Table of electron affinity, band gap and ionisation energy for films that contain gallium

We look at 9 films that contain gallium in this table. The electron affinity, band gap and ionisation energy were calculated with PBEsol, using Quantum ESPRESSO.

```
crystal	crystal structure	film	electron affinity (eV)	band gap (eV)	ionisation energy (eV)
GaSiO3(11-20)	P-31m	9.4 Å	4.112	3.3	7.40
NbGaO4(010)	Cmmm	6.7 Å	4.390	2.9	7.29
GaAlN2(100)	Pmn2_1	4.7 Å	3.868	1.7	5.53
LaGaO3(001)	Pnma	5.5 Å	2.912	2.5	5.43
GaInN2(010)	–	12 Å, In at the surface	4.637	0.5	5.15
Ga3In3As5N(100)	–	12 Å, N at the surface	4.319	0.6	4.93
Ga2InAs2P(100)	I-4m2	8.1 Å	4.075	0.8	4.90
Ga3In2SbAs4(100)	I-4m2	4.2 Å	3.960	0.6	4.55
Sc2GaN3(110)	I4/mmm	4.4 Å	2.636	1.2	3.85
```

GaSiO3(11-20) has the highest ionisation energy in the table, at 7.40 eV. Sc2GaN3(110) has the lowest ionisation energy, at 3.85 eV. Compare the band gap with the ionisation energy. On the whole, a larger band gap comes with a higher ionisation energy. Compare Sc2GaN3(110) with GaInN2(010). The band gap is 1.2 eV for Sc2GaN3(110) and 0.5 eV for GaInN2(010). By the tendency, you would expect the opposite of what we find: the ionisation energy of Sc2GaN3(110) is lower, 3.85 eV against 5.15 eV. Among the crystals that contain oxygen, 3 in all, the mean ionisation energy is 6.71 eV. Among the others it is 4.82 eV.